I used UPET with PET-OMAD-S to calculate the defect formation energy, outward shift of the neighbours and maximum shift of a host atom of 8 point defects in crystals that contain germanium. The table collects the results.

```json
[
  {"crystal": "SiGe2", "crystal structure": "P3m1", "defect": "Si vacancy (site 2 of 2), +4.5% biaxial strain in the (0001) plane, cell of 23 atoms", "defect formation energy (eV)": 2.56, "mean outward shift of neighbours (Å)": -0.201, "max. shift of a host atom (Å)": 0.71},
  {"crystal": "Ge", "crystal structure": "P6_3/mmc", "defect": "Ge vacancy (site 2 of 2), cell of 71 atoms", "defect formation energy (eV)": 1.93, "mean outward shift of neighbours (Å)": -0.445, "max. shift of a host atom (Å)": 0.46},
  {"crystal": "Si4GeC3", "crystal structure": "Cm", "defect": "C vacancy (site 3 of 3), cell of 31 atoms", "defect formation energy (eV)": 1.48, "mean outward shift of neighbours (Å)": -0.027, "max. shift of a host atom (Å)": 0.41},
  {"crystal": "MoSiGe", "crystal structure": "I4mm", "defect": "Ge vacancy, cell of 26 atoms", "defect formation energy (eV)": 1.89, "mean outward shift of neighbours (Å)": -0.005, "max. shift of a host atom (Å)": 0.16},
  {"crystal": "SiGe4Sn", "crystal structure": "Cm", "defect": "Sn-on-Ge antisite (site 8 of 8), cell of 36 atoms", "defect formation energy (eV)": 0.15, "mean outward shift of neighbours (Å)": 0.128, "max. shift of a host atom (Å)": 0.14},
  {"crystal": "PdPtGe", "crystal structure": "P-62m", "defect": "Pd vacancy, cell of 26 atoms", "defect formation energy (eV)": 0.94, "mean outward shift of neighbours (Å)": -0.004, "max. shift of a host atom (Å)": 0.14},
  {"crystal": "Si5GeC6", "crystal structure": "P3m1", "defect": "Ge-on-Si antisite (site 4 of 5), cell of 48 atoms", "defect formation energy (eV)": 1.34, "mean outward shift of neighbours (Å)": 0.056, "max. shift of a host atom (Å)": 0.06},
  {"crystal": "Si2Ge", "crystal structure": "Cm", "defect": "Ge-on-Si antisite (site 2 of 8), cell of 24 atoms", "defect formation energy (eV)": -0.02, "mean outward shift of neighbours (Å)": 0.030, "max. shift of a host atom (Å)": 0.04}
]
```

As a rule, the defect formation energy and the maximum shift of a host atom rise together in this table, though not in every case. I note the Ge-on-Si antisite in Si5GeC6 and the Sn-on-Ge antisite in SiGe4Sn as one departure from the rule. The defect formation energy of the Ge-on-Si antisite in Si5GeC6 (1.34 eV) is higher than that of the Sn-on-Ge antisite in SiGe4Sn (0.15 eV), and still its maximum shift of a host atom, 0.06 Å, is smaller than 0.14 Å. The defects carry no charge, and each energy assumes that atoms are exchanged with the pure elements.